Change in volume per atom and distance to the site's neighbours of point defects in crystals that contain oxygen

This table lists change in volume per atom and distance to the site's neighbours for 14 point defects in crystals that contain oxygen, all calculated with PBE+D3 in SIESTA 5.4.2.

| crystal | crystal structure | defect | change in volume (%) | mean distance to neighbours (Å) |
|---|---|---|---|---|
| GeO2 | P3_221 | 11.1% Al | 0.2 | 1.7790 |
| ZnO | wurtzite | 4.17% Al | 0.0 | 1.8206 |
| SrCu2O2 | I4_1/amd | 12.5% N | 0.3 | 1.8281 |
| Mg6ZnSnO8 | C2/m | 8.33% Al | 0.7 | 1.9463 |
| SiO2 | P6_322 | Sn-doped, cell of 36 atoms | 2.5 | 1.9669 |
| MgZn5O6 | P3m1 | 16.7% N | 1.5 | 2.0429 |
| NaLiAl2O4 | Pc | Mg-doped, cell of 32 atoms | 2.2 | 2.0785 |
| GeSnO4 | Cmmm | Sb-doped, cell of 24 atoms | 5.2 | 2.0881 |
| MgZn3O4 | I-42m | In-doped, cell of 32 atoms | 3.2 | 2.1394 |
| SnSiO4 | Cmmm | Bi-doped, cell of 24 atoms | 3.9 | 2.1972 |
| MgZnO2 | Cm | 11.1% La, −2% biaxial strain in the (10-10) plane | 3.2 | 2.2663 |
| BaSn2PbO6 | Amm2 | 8.33% F | 5.0 | 2.3075 |
| MgZn2CdO4 | R3m | 6.25% P | 2.6 | 2.3834 |
| CdO | rock salt | F-doped, cell of 32 atoms | 1.2 | 2.4699 |

Roughly speaking, crystals with a larger distance to the site's neighbours tend to have a larger change in volume per atom too. It doesn't hold for F-doped CdO compared with Sb-doped GeSnO4. Its distance to the site's neighbours is larger (2.4699 Å against 2.0881 Å), yet its change in volume per atom, at 1.2 %, is smaller than that of Sb-doped GeSnO4, at 5.2 %.